**Exercise: longitudinal speed of sound and entropy at 298 K for a set of crystals that contain nitrogen**

We begin with a table of 11 crystals that contain nitrogen, giving the longitudinal speed of sound and entropy at 298 K of each as calculated with PET-OMAD-S in the program UPET 0.3.1.

| crystal | structure | longitudinal speed of sound (km/s) | entropy at 298 K (J/(K·mol of atoms)) |
|---|---|---|---|
| AlB2N3 | Cmc2_1 | 12.6 | 6.51 |
| B2PN | Cm | 12.0 | 8.01 |
| B3AsN2 | I-4m2 | 10.7 | 8.10 |
| ScAlGa2N4 | Cmmm | 8.3 | 17.37 |
| NbN | WC type | 8.1 | 15.46 |
| LuTi3N4 | Pm-3m | 7.7 | 17.61 |
| Sc2InN3 | P3m1 | 6.5 | 18.93 |
| InBPN | R3m | 6.5 | 17.12 |
| InNi3N | Pm-3m | 5.6 | 28.98 |
| SrCaZnN2 | Cmcm | 5.4 | 26.91 |
| Ca3BiN | Pm-3m | 5.0 | 32.20 |

Crystals with a higher longitudinal speed of sound tend, on the whole, to have a lower entropy at 298 K. This does not hold for every pair. Although the longitudinal speed of sound of LuTi3N4 (7.7 km/s) is higher than that of InBPN (6.5 km/s), the entropy at 298 K of LuTi3N4 is higher: 17.61 J/(K·mol of atoms) against 17.12 J/(K·mol of atoms). The 4 crystals that contain boron have a mean longitudinal speed of sound of 10.4 km/s, while the others average 6.7 km/s. Calculations of this sort leave open whether all of these crystals can be made. Some of them exist only on paper.